For 11 crystals of space group P4mm that contain selenium, the lattice parameter c and volume per atom given here were obtained from LDA calculations carried out with GPAW.

\begin{tabular}{lrr}
\hline
crystal & c (Å) & volume per atom (Å³) \\
\hline
NaLiCu2Se2 & 6.5840 & 16.49 \\
Hf2Ge2SeS & 7.9658 & 17.22 \\
Na2Au2TeSe & 7.1174 & 21.88 \\
NaLiAg2Se2 & 6.9202 & 18.94 \\
Na2Cu2TeSe & 6.8280 & 19.32 \\
Pb2SeS & 5.9683 & 26.20 \\
Na2Ag2TeSe & 7.1848 & 21.86 \\
Zr2Ge2SeS & 8.0655 & 17.54 \\
Ni2TeSe & 5.4841 & 17.34 \\
Na2Li2TeSe & 6.9509 & 21.05 \\
NaLiAu2Se2 & 6.9810 & 19.03 \\
\hline
\end{tabular}

The values give no clear sign that the volume per atom depends on the lattice parameter c here. At one end of the range stands Zr2Ge2SeS, whose lattice parameter c of 8.0655 Å is the largest in the table, and at the other end Ni2TeSe, with 5.4841 Å. In the series NaLiCu2Se2 6.5840 Å, NaLiAg2Se2 6.9202 Å, NaLiAu2Se2 6.9810 Å, each step down the group brings an increase in the lattice parameter c.